Distance to the site's neighbours, density of states near the Fermi level and change in volume per atom of point defects in crystals that contain carbon

Listed here are the distance to the site's neighbours, density of states near the Fermi level and change in volume per atom of 6 point defects in crystals that contain carbon. All values were obtained from PBEsol calculations run in GPAW 26.7.0.

| crystal | crystal structure | defect | mean distance to neighbours (Å) | DOS within 0.4 eV of the Fermi level (states/eV per atom) | change in volume (%) |
|---|---|---|---|---|---|
| Si3Ge2SnC2 | Pmm2 | 12.5% Bi, +3% biaxial strain in the (001) plane | 2.6883 | 0.223 | 2.5 |
| Ti5Si3C | P6_3/mcm | Zr-doped, cell of 36 atoms | 2.6587 | 0.568 | 1.5 |
| Si3C | R-3m | P-doped, cell of 32 atoms | 2.3233 | 0.205 | 5.5 |
| Hf2CN | R-3m | 12.5% Sn | 2.3140 | 0.282 | 1.2 |
| Si4GeC3 | P-43m | 6.25% P | 1.9645 | 0.060 | -0.5 |
| TaSiC2 | P3m1 | 25% V | 1.9469 | 0.289 | -2.9 |

On the whole, change in volume per atom increases along with distance to the site's neighbours: where the distance to the site's neighbours is larger, the change in volume per atom is usually larger too. A counterexample is given by Si3Ge2SnC2 with 12.5% Bi and P-doped Si3C. Although Si3Ge2SnC2 with 12.5% Bi has the larger distance to the site's neighbours (2.6883 Å against 2.3233 Å), a smaller change in volume per atom is obtained for it (2.5 % against 5.5 %). Of all entries, Si3Ge2SnC2 with 12.5% Bi has the largest distance to the site's neighbours, at 2.6883 Å, while TaSiC2 with 25% V has the smallest distance to the site's neighbours, at 1.9469 Å.